**Crystals that contain silver and their bulk modulus, volume per atom, density and Young's modulus**

For 12 crystals that contain silver, the bulk modulus, volume per atom, density and Young's modulus were calculated with LDA. The program used was SIESTA 5.4.2. The table below shows the results.

| crystal | structure | bulk modulus (GPa) | volume per atom (Å³) | density (g/cm³) | Young's modulus (GPa) |
|---|---|---|---|---|---|
| AgAu3 | Cu3Au type | 172 | 16.610 | 17.46 | 94 |
| LiAgPtSn | F-43m | 126 | 16.023 | 11.10 | 68 |
| InAgO | P4/mmm | 98 | 16.377 | 8.07 | 22 |
| MgAg | CsCl type | 88 | 17.072 | 6.43 | 102 |
| BaAg2S2 | P-3m1 | 76 | 22.178 | 6.25 | 61 |
| GaAgTe2 | I-42d | 58 | 29.168 | 6.16 | 51 |
| CdAg2GeTe4 | I-42m | 52 | 30.889 | 6.12 | 36 |
| InAgTeSe | I2_12_12_1 | 56 | 29.323 | 6.08 | 38 |
| MgAgP | P-62m | 97 | 16.780 | 5.38 | 82 |
| Zn2AlAgS4 | I-42m | 82 | 19.667 | 4.16 | 73 |
| Al2CuAgS4 | I-4 | 88 | 19.031 | 3.86 | 74 |
| K2InAgCl6 | Fm-3m | 39 | 25.688 | 3.32 | 22 |

As a rule of thumb for this table, the higher the bulk modulus, the smaller the volume per atom. Not every pair of crystals follows it. InAgTeSe and K2InAgCl6 do not follow this tendency. InAgTeSe has the higher bulk modulus (56 GPa against 39 GPa), but its volume per atom is larger (29.323 Å³ against 25.688 Å³). Split the table in two groups. The 3 crystals that contain tellurium have a mean bulk modulus of 55 GPa, and all others have a mean of 96 GPa.